I calculated the outward shift of the neighbours, maximum shift of a host atom and defect formation energy of 15 point defects in crystals that contain arsenic with PET-OMat-S, using UPET, and the values are collected below.

```
crystal	crystal structure	defect	mean outward shift of neighbours (Å)	max. shift of a host atom (Å)	defect formation energy (eV)
Al6SbAs4P	P3m1	P-on-Sb antisite, cell of 48 atoms	-0.203	0.22	-1.187
CaFe2AsP	I4mm	P-on-As antisite, cell of 25 atoms	-0.037	0.05	-0.805
GaAlAs2	R3m	Al-on-Ga antisite, cell of 28 atoms	-0.009	0.01	-0.294
CuGeAsSe	R3m	Cu-on-As antisite, cell of 28 atoms	-0.038	0.30	1.018
MgSnAs2	I-42d	As vacancy, cell of 31 atoms	-0.004	0.36	1.570
Ga3Sb2As	P3m1	Ga vacancy (next to 4 Sb), cell of 23 atoms	-0.256	0.33	1.872
Ga3AlAs4	Pmm2	As-on-Al antisite, cell of 32 atoms	0.129	0.13	2.180
Al2In2As3P	R3m	In-on-P antisite, cell of 32 atoms	0.182	0.29	2.245
GaB5As6	Pmm2	B-on-As antisite (site 3 of 4), cell of 24 atoms	-0.253	0.26	2.296
GaIn2SbAs2	P3m1	In vacancy (next to 4 As), cell of 23 atoms	-0.276	0.29	2.703
AlAs	wurtzite	Al vacancy, cell of 47 atoms	-0.192	0.22	2.965
AlGa2As3	I-4m2	As vacancy (next to 4 Ga), +1% biaxial strain in the (001) plane, cell of 29 atoms	-0.062	0.53	3.049
AlGa4As4P	Cm	Ga vacancy (site 4 of 4), cell of 29 atoms	-0.142	0.22	3.589
Al3As2P	P3m1	As vacancy (site 2 of 2), cell of 53 atoms	-0.115	0.27	3.592
Ga2AsP	P3m1	Ga vacancy (site 5 of 6), cell of 35 atoms	-0.049	0.15	3.990
```

The outward shift of the neighbours ranges from −0.276 Å for the In vacancy in GaIn2SbAs2 to 0.182 Å for the In-on-P antisite in Al2In2As3P. There is no clear pattern connecting the defect formation energy with the outward shift of the neighbours in these data. Taking the 3 crystals that contain antimony separately, I get a mean outward shift of the neighbours of −0.245 Å. The other crystals average −0.049 Å. The defects are neutral, and their energies refer to atoms exchanged with the pure elements.